### Data set on crystals of space group Pc, with bulk modulus and longitudinal speed of sound

MACE-MPA-0 calculations in MACE gave the bulk modulus and longitudinal speed of sound listed here for 10 crystals of space group Pc. Mean atomic masses were taken from the formulas and were not a result of the calculations.

| crystal | mean atomic mass (u) | bulk modulus (GPa) | longitudinal speed of sound (km/s) |
|---|---|---|---|
| Zn2SiGeSb4 | 89.81 | 48.8 | 3.8 |
| Ga2Cu2Te3S | 85.17 | 49.4 | 3.8 |
| Zn2SiGeAs4 | 66.40 | 69.5 | 4.8 |
| GaInAsN | 68.37 | 72.3 | 4.3 |
| Zn2SiGeP4 | 44.42 | 81.0 | 6.1 |
| Al4As3P | 45.46 | 87.8 | 6.4 |
| Sc3InO6 | 34.57 | 165.0 | 7.5 |
| Zn2SiGeN4 | 35.94 | 180.2 | 7.7 |
| ZnCdSiGeO6 | 37.45 | 205.6 | 7.3 |
| TaNbP2 | 83.95 | 214.1 | 6.5 |

In most pairs of crystals, the one with the higher longitudinal speed of sound also had the higher bulk modulus. Sc3InO6 and TaNbP2 did not fit the tendency. Sc3InO6 had the higher longitudinal speed of sound, 7.5 km/s against 6.5 km/s, and still the lower bulk modulus, 165.0 GPa against 214.1 GPa. A similar longitudinal speed of sound (6.4 km/s for Al4As3P, 6.5 km/s for TaNbP2) did not mean a similar bulk modulus, which came out as 87.8 GPa and 214.1 GPa. It remains open from these calculations whether all the crystals can be made. Several are only hypothetical.